For 13 films with (11-20) faces, the minimum direct gap and mean nearest-neighbour distance were computed with PBEsol in GPAW 26.7.0, and the results appear in the table.

<table>
<tr><th>crystal</th><th>crystal structure</th><th>film</th><th>minimum direct gap (eV)</th><th>mean nearest-neighbour distance (Å)</th></tr>
<tr><td>CdTe(11-20)</td><td>wurtzite</td><td>6.9 Å</td><td>1.9</td><td>2.75</td></tr>
<tr><td>Hg2TeS(11-20)</td><td>P3m1</td><td>6.6 Å</td><td>1.2</td><td>2.57</td></tr>
<tr><td>Al3BiSbAs(11-20)</td><td>P3m1</td><td>4.3 Å</td><td>1.6</td><td>2.54</td></tr>
<tr><td>AlIn2AsP2(11-20)</td><td>P3m1</td><td>6.1 Å</td><td>0.7</td><td>2.46</td></tr>
<tr><td>AlInAs2(11-20)</td><td>R3m</td><td>4.2 Å</td><td>1.8</td><td>2.46</td></tr>
<tr><td>ZnHgSeS(11-20)</td><td>P3m1</td><td>8.0 Å</td><td>1.3</td><td>2.38</td></tr>
<tr><td>Al2AsP(11-20)</td><td>P3m1</td><td>7.9 Å</td><td>1.7</td><td>2.36</td></tr>
<tr><td>ZnHgS2(11-20)</td><td>P3m1</td><td>3.9 Å</td><td>2.2</td><td>2.30</td></tr>
<tr><td>GaBAs2(11-20)</td><td>R3m</td><td>7.4 Å</td><td>1.0</td><td>2.15</td></tr>
<tr><td>MgZnO2(11-20)</td><td>R-3m</td><td>6.0 Å</td><td>1.1</td><td>2.00</td></tr>
<tr><td>Si2GeC(11-20)</td><td>R3m</td><td>3.5 Å</td><td>1.0</td><td>1.94</td></tr>
<tr><td>ScBN2(11-20)</td><td>P3m1</td><td>6.1 Å</td><td>1.2</td><td>1.61</td></tr>
<tr><td>BaMgC2O6(11-20)</td><td>R-3m</td><td>5.0 Å</td><td>4.1</td><td>1.49</td></tr>
</table>

No crystal in the table exceeded the minimum direct gap of BaMgC2O6(11-20), which came to 4.1 eV, and none fell below the 0.7 eV of AlIn2AsP2(11-20). The minimum direct gaps did not follow the mean nearest-neighbour distances in any evident way.